Each row gives the calculated density of states near the Fermi level and work function of one of 19 films with (100) faces (PBEsol, SIESTA). Structures: relaxed with PBE before these calculations.

```
crystal        crystal structure    film  DOS within 0.2 eV of the Fermi level (states/eV per atom)  work function (eV)
Sr2CuO3(100)                Immm   7.1 Å                                                       0.15                1.10
Mg4ZnPd(100)                C2/m  20.1 Å                                                       0.33                2.55
ZrTiN(100)                Pmn2_1   7.9 Å                                                       0.82                2.59
Ti6CN5(100)                 C2/m   4.5 Å                                                       0.39                3.01
Hf4CdPd(100)                C2/m  11.8 Å                                                       1.36                3.43
NbMo5(100)                  P2/m   5.5 Å                                                       1.20                3.49
Ti2SiC(100)               Pmn2_1   8.9 Å                                                       0.44                3.62
TiNbSi2(100)                Immm   7.1 Å                                                       0.68                3.76
NiMo(100)                 P4/nmm  11.0 Å                                                       0.97                3.80
LaRhSi3(100)                I4mm   8.6 Å                                                       0.46                3.84
Ti5C2N3(100)                C2/m  17.5 Å                                                       0.43                3.85
GaBi(100)                 P4/nmm   9.3 Å                                                       0.41                3.93
LuNi2B2C(100)             I4/mmm   8.7 Å                                                       0.57                4.03
TaRuN(100)                P4/nmm   7.6 Å                                                       0.50                4.08
Fe2Ni3(100)                 C2/m  10.8 Å                                                       1.07                4.24
WMoN2(100)                  Imm2   8.6 Å                                                       0.59                4.27
MnGaGe(100)               P4/nmm   9.9 Å                                                       0.49                4.48
NiPtGe(100)                I-4m2   7.7 Å                                                       0.74                4.79
CoNi2Si6(100)             I4/mmm   7.6 Å                                                       0.28                4.81
```

The highest density of states near the Fermi level belongs to Hf4CdPd(100) (1.36 states/eV per atom), the lowest to Sr2CuO3(100) (0.15 states/eV per atom). The work function does not follow the density of states near the Fermi level in any clear way here. The 3 crystals that contain molybdenum average 0.92 states/eV per atom in density of states near the Fermi level, the others 0.57 states/eV per atom.